Here are 10 crystals that contain nickel, and for each one we've got the net spin moment per atom, density of states near the Fermi level, degree of spin polarisation near the Fermi level and density, computed with PBEsol using the unnamed plane-wave code.

```
crystal     structure  net moment per atom (μB)  DOS within 0.2 eV of the Fermi level (states/eV per atom)  degree of spin polarisation (%)  density (g/cm³)
Co2Ni2SiGe      P-6m2                       0.1                                                        0.7                            12.60             8.57
Ni3Au2           R-3m                       0.3                                                        1.4                            70.94            14.17
MnNi4Ge3        Im-3m                       0.5                                                        0.6                             5.50             8.77
Ni2Pt          I4/mmm                       0.5                                                        1.6                            66.60            14.31
FeCo3Ni3Ge       P4mm                       0.9                                                        0.9                            36.83             9.31
Mn6AlNiC2      P4/mmm                       1.0                                                        0.9                             1.75             6.92
MnGaNi       P6_3/mmc                       1.0                                                        0.6                            28.64             8.37
FeCo3Ni3Pt      P-4m2                       1.2                                                        1.0                            61.38            11.23
MnFe2Ni4Pd       Pmmm                       1.5                                                        0.9                            58.70             9.15
Fe5Co4Ni       P4/mmm                       2.1                                                        1.0                            70.55             8.66
```

Of all the crystals listed, Ni2Pt comes out with the highest density, 14.31 g/cm³, while Mn6AlNiC2 has the lowest, 6.92 g/cm³. There's a general trend here: the higher the density, the higher the density of states near the Fermi level, more or less.

It doesn't hold for MnNi4Ge3 compared with Mn6AlNiC2. Its density is higher (8.77 g/cm³ against 6.92 g/cm³), yet its density of states near the Fermi level, at 0.6 states/eV per atom, is lower than that of Mn6AlNiC2, at 0.9 states/eV per atom. Of the crystals listed, 4 contain manganese. Their density averages 8.30 g/cm³, against 11.04 g/cm³ for the remaining ones.